Results for crystals of space group P-4m2: maximum atomic spin moments

Using FLEUR, the maximum atomic spin moments of 6 crystals of space group P-4m2 were calculated with PBEsol. The results are tabulated below. The geometries used here were obtained from an earlier relaxation with PBE. The mean atomic mass is derived from the chemical formula rather than from the calculations.

| crystal | max. spin moment of an atom (μB) | mean atomic mass (u) |
|---|---|---|
| Mn3AgN | 2.9 | 57.3 |
| Fe2Co3Ni3 | 2.8 | 58.1 |
| Mn2Ni3Cu3 | 3.5 | 59.6 |
| Mn2Ni3Ag3 | 3.9 | 76.2 |
| Mn2Ni3Au3 | 3.8 | 109.6 |
| MnHgTe2 | 4.1 | 127.7 |

Of the listed crystals, MnHgTe2 has the largest maximum atomic spin moment, at 4.1 μB, and Fe2Co3Ni3 the smallest, at 2.8 μB. Where the maximum atomic spin moment is larger, the mean atomic mass is usually higher too. One exception is given by Mn3AgN and Fe2Co3Ni3, with values of maximum atomic spin moment of 2.9 μB and 2.8 μB and values of mean atomic mass of 57.3 u and 58.1 u. Here the crystal with the larger maximum atomic spin moment, Mn3AgN, has the lower mean atomic mass.